On the minimum direct gap and elastic constant C44 of crystals that contain carbon

Here we turn to 8 crystals that contain carbon. Their minimum direct gap and elastic constant C44, as listed in the table, come from calculations with r2SCAN+D3(BJ) performed in VASP.

| crystal | minimum direct gap (eV) | C44 (GPa) |
|---|---|---|
| CO2 (rutile) | 7.7 | 9.88 |
| CSO (R3m) | 5.2 | 2.64 |
| SiC (zinc blende) | 5.1 | 267.71 |
| SeCO (R3m) | 4.4 | 2.88 |
| TeCO (R3m) | 3.3 | 3.87 |
| CS2 (rutile) | 3.2 | 3.59 |
| Se2C (rutile) | 2.5 | 3.67 |
| SnC (zinc blende) | 1.0 | 124.90 |

No crystal in the table exceeds SiC in elastic constant C44 (267.71 GPa), and none falls below CSO (2.64 GPa). In this set, knowing the minimum direct gap of a crystal says little about its elastic constant C44. Of the crystals listed, 4 contain oxygen. Their mean elastic constant C44 is 4.82 GPa, against 99.97 GPa for the remainder.